**Crystals that contain gallium and their band gaps**

We look at the band gaps of 9 crystals that contain gallium. The numbers are calculated, not measured. The method is PBEsol+D3(BJ), and the program is GPAW 26.7.0. The crystal structures were relaxed beforehand with HSE06. Mean atomic mass needs no calculation of the crystal. The formula fixes it.

| crystal | structure | band gap (eV) | mean atomic mass (u) |
|---|---|---|---|
| Al3Ga5P4N4 | P1 | 0.4 | 38.09 |
| GaCuS2 | I-42d | 0.8 | 49.35 |
| Zn2GaAgS4 | Ama2 | 0.3 | 54.57 |
| Zn2GaAgS4 | I-42m | 1.4 | 54.57 |
| Zn2GaAgS4 | I-4 | 1.1 | 54.57 |
| Zn2GaAgS4 | Aem2 | 0.6 | 54.57 |
| AlGaAg2S4 | I-4 | 1.4 | 55.09 |
| AgGaS2 | I-42d | 1.0 | 60.43 |
| GaInCuAgSe4 | I-4 | 0.0 | 83.98 |

The band gap and the mean atomic mass show no clear relation in this table.